Calculations with PBEsol in the unnamed code provide the Poisson's ratio, c-axis product of resistivity and mean free path and basal-plane phonon-limited resistivity at 300 K of the 12 crystals of space group P4/nmm shown in the table below.

| crystal | Poisson's ratio | c-axis product of resistivity and mean free path (×10⁻¹⁶ Ω m²) | basal-plane phonon-limited resistivity at 300 K (μΩ cm) |
|---|---|---|---|
| TiCuMo | 0.302 | 15.133 | 10.8 |
| NbWC | 0.273 | 7.665 | 25.9 |
| LaRuC | 0.270 | 11.834 | 71.6 |
| ZrTiSi | 0.295 | 20.139 | 29.3 |
| TiS | 0.281 | 41.681 | 29.7 |
| NaZnGe | 0.274 | 47.642 | 14.0 |
| ZrTiGe | 0.345 | 18.041 | 38.1 |
| ScTiSi | 0.295 | 50.389 | 36.0 |
| ZrAg | 0.308 | 15.404 | 14.1 |
| ScHfAl | 0.366 | 20.903 | 52.0 |
| HfTiSi | 0.297 | 18.203 | 28.3 |
| BaMgGa | 0.256 | 82.170 | 52.6 |

The basal-plane phonon-limited resistivity at 300 K and the Poisson's ratio show no discernible correlation here. ScHfAl and BaMgGa have nearly the same basal-plane phonon-limited resistivity at 300 K, 52.0 μΩ cm and 52.6 μΩ cm, yet clearly different values of Poisson's ratio, 0.366 and 0.256.